Crystals of three elements: minimum optical phonon frequency, Poisson's ratio and bulk modulus

The table gives calculated values for 14 crystals of three elements. It shows the minimum optical phonon frequency, Poisson's ratio and bulk modulus. We used PET-OMat-S in UPET 0.3.1 for all of them.

```
crystal    structure  min. optical phonon at Γ (cm⁻¹)  Poisson's ratio  bulk modulus (GPa)
HfTa2N3        P-3m1                               90             0.37               287.5
CoCu2Ag         P2/m                               78             0.34               130.8
ZrHfSi3           Cc                               88             0.32               132.2
TiCrSb2        P-3m1                              131             0.27                77.1
Zn2PbN2         P2/m                             -238             0.21                57.6
HfW5N6         P-6m2                               60             0.33               350.7
Ni7IrSi8          Cm                               56             0.32               170.5
Mn2Re2O7       Fd-3m                             -177             0.30               165.2
VCo4Ge        Pmc2_1                               71             0.32               193.4
Y2AgGe2       P4/mbm                               47             0.26                79.2
In2Ni3Sn2       C2/m                               82             0.31                92.4
Sc3B5N8           C2                              108             0.28               110.6
VWSi            I4mm                              194             0.33               215.9
HfCrGa4         Pmmm                               41             0.33                79.2
```

Crystals with a higher Poisson's ratio mostly have a higher bulk modulus as well. This is a trend, not a strict rule. HfCrGa4 does not fit the trend when compared with Mn2Re2O7. It has the higher Poisson's ratio of the two (0.33 and 0.30). However, its bulk modulus is lower (79.2 GPa and 165.2 GPa). Of all the crystals, HfW5N6 has the highest bulk modulus (350.7 GPa). Zn2PbN2 has the lowest bulk modulus (57.6 GPa). Some frequencies in the table are negative. These are imaginary frequencies. They show that the structure is not stable in this form.